All values in the table come from PBEsol calculations in FLEUR MaX-R8.1, and they cover the product of resistivity and mean free path and Fermi velocity of 11 crystals of two elements. For the geometries, I used structures relaxed with r2SCAN.

| crystal | structure | resistivity × mean free path (×10⁻¹⁶ Ω m²) | mean Fermi velocity (×10⁵ m/s) |
|---|---|---|---|
| CuAg | WC type | 7.87 | 10.97 |
| AgPd | WC type | 9.09 | 6.55 |
| PtRu | WC type | 5.19 | 3.56 |
| IrRu | WC type | 5.04 | 5.49 |
| PdPt | P4/mmm | 4.09 | 3.25 |
| RhRu | WC type | 4.90 | 4.57 |
| VRe | CsCl type | 9.05 | 5.27 |
| VW | CsCl type | 5.79 | 5.79 |
| VMo | CsCl type | 6.10 | 6.66 |
| AlPd | CsCl type | 8.01 | 9.74 |
| LiPd | CsCl type | 9.19 | 7.32 |

Where the product of resistivity and mean free path is larger, the Fermi velocity tends to be higher too. Compare AgPd with CuAg. The product of resistivity and mean free path of AgPd is larger (9.09 ×10⁻¹⁶ Ω m² against 7.87 ×10⁻¹⁶ Ω m²), and still its Fermi velocity of 6.55 ×10⁵ m/s is lower than that of CuAg, which is 10.97 ×10⁵ m/s. VRe and VMo are another exception: VRe has the larger product of resistivity and mean free path (9.05 ×10⁻¹⁶ Ω m² against 6.10 ×10⁻¹⁶ Ω m²), yet its Fermi velocity is lower than that of VMo (5.27 ×10⁵ m/s against 6.66 ×10⁵ m/s).